Values of formation energy, lattice parameter b and lattice parameter a in a set of crystals of space group Ima2 that contain nitrogen

Below are PET-OMAD-S values of formation energy, lattice parameter b and lattice parameter a for 8 crystals of space group Ima2 that contain nitrogen, all calculated with UPET 0.3.1.

\begin{tabular}{lrrr}
\hline
crystal & formation energy (eV/atom) & b (Å) & a (Å) \\
\hline
YAlN2 & -1.29 & 6.8303 & 6.778 \\
GaAlN2 & -1.04 & 6.2762 & 6.276 \\
ZrSnN2 & -0.79 & 8.1615 & 6.005 \\
HfSnN2 & -0.84 & 8.0968 & 5.965 \\
TiSnN2 & -0.78 & 7.9009 & 5.810 \\
GeSnN2 & -0.03 & 7.7307 & 5.622 \\
SnCN2 & 0.65 & 7.3758 & 5.536 \\
ZnGeN2 & 0.11 & 7.3418 & 5.529 \\
\hline
\end{tabular}

Crystals with a larger lattice parameter a tend to have a lower formation energy. Compared with HfSnN2, ZrSnN2 has a larger lattice parameter a (6.005 Å versus 5.965 Å) and yet a higher formation energy (−0.79 eV/atom versus −0.84 eV/atom). The highest formation energy in the table belongs to SnCN2 (0.65 eV/atom), the lowest formation energy to YAlN2 (−1.29 eV/atom). Going down the group, the formation energy falls at each step: TiSnN2 −0.78 eV/atom, ZrSnN2 −0.79 eV/atom, HfSnN2 −0.84 eV/atom.